Consider the following 11 point defects in crystals that contain sulfur. Their gap between filled and empty levels, outward shift of the neighbours, maximum shift of a host atom and defect formation energy were calculated using VASP at the PBEsol level, and the results are given in the table.

```json
[
  {"crystal": "Zn3SeS2", "crystal structure": "R3m", "defect": "S-on-Se antisite, cell of 24 atoms", "gap between filled and empty levels (eV)": 1.647, "mean outward shift of neighbours (Å)": -0.082, "max. shift of a host atom (Å)": 0.095, "defect formation energy (eV)": -0.4},
  {"crystal": "ZnCdSeS", "crystal structure": "P3m1", "defect": "Se vacancy, cell of 35 atoms", "gap between filled and empty levels (eV)": 1.402, "mean outward shift of neighbours (Å)": -0.223, "max. shift of a host atom (Å)": 1.159, "defect formation energy (eV)": 3.3},
  {"crystal": "MgCd5Se3S3", "crystal structure": "Pm", "defect": "S vacancy (site 3 of 3), cell of 23 atoms", "gap between filled and empty levels (eV)": 1.332, "mean outward shift of neighbours (Å)": -0.230, "max. shift of a host atom (Å)": 0.684, "defect formation energy (eV)": 2.8},
  {"crystal": "Mg3ZnS4", "crystal structure": "Cmmm", "defect": "S vacancy (next to 4 Mg and 2 Zn), cell of 31 atoms", "gap between filled and empty levels (eV)": 1.108, "mean outward shift of neighbours (Å)": -0.173, "max. shift of a host atom (Å)": 0.752, "defect formation energy (eV)": 3.3},
  {"crystal": "Mn2SeS", "crystal structure": "R-3m", "defect": "S-on-Se antisite, cell of 28 atoms", "gap between filled and empty levels (eV)": 0.300, "mean outward shift of neighbours (Å)": -0.116, "max. shift of a host atom (Å)": 0.123, "defect formation energy (eV)": -0.4},
  {"crystal": "Pb6SeS5", "crystal structure": "P-3m1", "defect": "Se-on-S antisite (site 2 of 3), cell of 36 atoms", "gap between filled and empty levels (eV)": 0.157, "mean outward shift of neighbours (Å)": 0.060, "max. shift of a host atom (Å)": 0.060, "defect formation energy (eV)": 0.1},
  {"crystal": "InPS4", "crystal structure": "I-4", "defect": "In-on-P antisite, cell of 30 atoms", "gap between filled and empty levels (eV)": 0.000, "mean outward shift of neighbours (Å)": 0.393, "max. shift of a host atom (Å)": 0.449, "defect formation energy (eV)": 2.4},
  {"crystal": "Zn3Hg2Se3S2", "crystal structure": "R3m", "defect": "Hg vacancy (next to 1 S and 3 Se), cell of 29 atoms", "gap between filled and empty levels (eV)": 0.000, "mean outward shift of neighbours (Å)": -0.354, "max. shift of a host atom (Å)": 0.425, "defect formation energy (eV)": 1.4},
  {"crystal": "Tl3SbS3", "crystal structure": "R3m", "defect": "Sb-on-S antisite, cell of 28 atoms", "gap between filled and empty levels (eV)": 0.000, "mean outward shift of neighbours (Å)": 0.112, "max. shift of a host atom (Å)": 0.514, "defect formation energy (eV)": 1.7},
  {"crystal": "Zn2SeS", "crystal structure": "R3m", "defect": "Zn vacancy (next to 1 S and 3 Se), cell of 27 atoms", "gap between filled and empty levels (eV)": 0.000, "mean outward shift of neighbours (Å)": -0.182, "max. shift of a host atom (Å)": 0.221, "defect formation energy (eV)": 3.3},
  {"crystal": "NaBiSeS", "crystal structure": "R3m", "defect": "Bi-on-Se antisite, cell of 28 atoms", "gap between filled and empty levels (eV)": 0.000, "mean outward shift of neighbours (Å)": 0.121, "max. shift of a host atom (Å)": 0.279, "defect formation energy (eV)": 2.4}
]
```

As a general tendency, where the defect formation energy is higher, the maximum shift of a host atom is larger too. This does not hold for every pair. Although the defect formation energy of the Zn vacancy in Zn2SeS (3.3 eV) is higher than that of the Sb-on-S antisite in Tl3SbS3 (1.7 eV), the maximum shift of a host atom of the Zn vacancy in Zn2SeS is smaller: 0.221 Å against 0.514 Å. We treat the defects as neutral and quote their energies for exchange of atoms with the pure elements.